## Crystals of space group Amm2 that contain boron: calculated maximum zone-centre phonon frequency without LO shift, density, formation energy and minimum optical phonon frequency

The maximum zone-centre phonon frequency without LO shift, density, formation energy and minimum optical phonon frequency shown below for 11 crystals of space group Amm2 that contain boron were calculated with PET-OMat-S, with every run done in UPET 0.3.1.

```
crystal,"max. phonon at Γ, no LO shift (cm⁻¹)",density (g/cm³),formation energy (eV/atom),min. optical phonon at Γ (cm⁻¹)
CsB2C6,1336.76,2.6,-0.090,-48.6
NiCuBC,1134.89,7.0,0.329,135.2
CuRuBC,834.66,8.4,0.447,138.7
Ti6BC3,702.29,5.1,-0.541,215.7
In3Pt3BC,672.64,9.1,0.249,-26.4
Al3Pt3BC,593.96,9.5,0.179,13.8
Al3BSbAs2P,544.70,3.8,-0.238,81.1
Co3Ni5B4,540.32,8.2,-0.259,135.6
Fe3Co5B4,539.21,8.0,-0.279,139.0
Ti3Ga2Pd3B,470.10,7.8,-0.472,78.0
Ti3Ga2Pt3B,458.95,11.1,-0.560,19.4
```

Where the maximum zone-centre phonon frequency without LO shift is higher, the formation energy is usually higher too. The rule does not hold for every pair. Although Ti6BC3 has the higher maximum zone-centre phonon frequency without LO shift (702.29 cm⁻¹, compared with 544.70 cm⁻¹ for Al3BSbAs2P), its formation energy of -0.541 eV/atom is lower than the -0.238 eV/atom of Al3BSbAs2P. For the other crystals the mean formation energy is 0.042 eV/atom, whereas the 3 crystals that contain titanium average -0.524 eV/atom. The phonon frequencies below include negative numbers. These are the usual way of writing imaginary frequencies, and their presence means that this form of the structure is not stable. Some of the crystals considered here exist only on paper, and calculations like these do not show which of them can be made.